### How point defects in crystals that contain oxygen compare in gap between filled and empty levels, distance to the site's neighbours and change in volume per atom

This table gathers 12 point defects in crystals that contain oxygen and gives the gap between filled and empty levels, distance to the site's neighbours and change in volume per atom of each, as PBEsol predicts them in the unnamed code.

```
crystal,crystal structure,defect,gap between filled and empty levels (eV),mean distance to neighbours (Å),change in volume (%)
AlIn2Cu3O6,C2/m,"Zn-doped, cell of 36 atoms",0.0,2.11,-1.952
GaInO3,P6_3/mmc,25% Al,1.6,1.89,-1.343
Ba2LaTaO6,R-3,"W-doped, cell of 40 atoms",0.0,1.96,-0.389
YCuO2,R-3m,"Co-doped, cell of 28 atoms",0.8,1.77,0.030
MgZnO2,Pmn2_1,"Al-doped, cell of 32 atoms",0.0,1.80,0.077
Al2SiGeO7,Cm,"Fe-doped, cell of 44 atoms",0.6,1.76,0.736
MgZn3O4,Cm,"F-doped, −2.4% biaxial strain in the (11-20) plane, cell of 32 atoms",0.0,2.13,1.393
CaMo2PbO8,I-4,3.12% Cl,0.5,2.38,2.313
GaAgO2,R-3m,25% Hg,0.0,2.21,2.559
Ta2O5,C2/c,"In-doped, cell of 28 atoms",0.0,2.14,2.733
La2O3,C2/m,"25% Ba, −4.5% biaxial strain in the (11-20) plane",0.0,2.64,4.592
TaInO4,P2/c,12.5% P,0.0,2.52,12.452
```

- TaInO4 with 12.5% P has the largest change in volume per atom in the table, 12.452 %, while Zn-doped AlIn2Cu3O6 has the smallest, -1.952 %.
- Crystals with a larger distance to the site's neighbours mostly have a larger change in volume per atom as well.
- Compare Zn-doped AlIn2Cu3O6 with Fe-doped Al2SiGeO7. The distance to the site's neighbours is larger for Zn-doped AlIn2Cu3O6, 2.11 Å against 1.76 Å, and still the change in volume per atom of Zn-doped AlIn2Cu3O6 is smaller: -1.952 % against 0.736 %.
- The 3 crystals that contain tantalum have a mean change in volume per atom of 4.932 %, while the others average 0.934 %.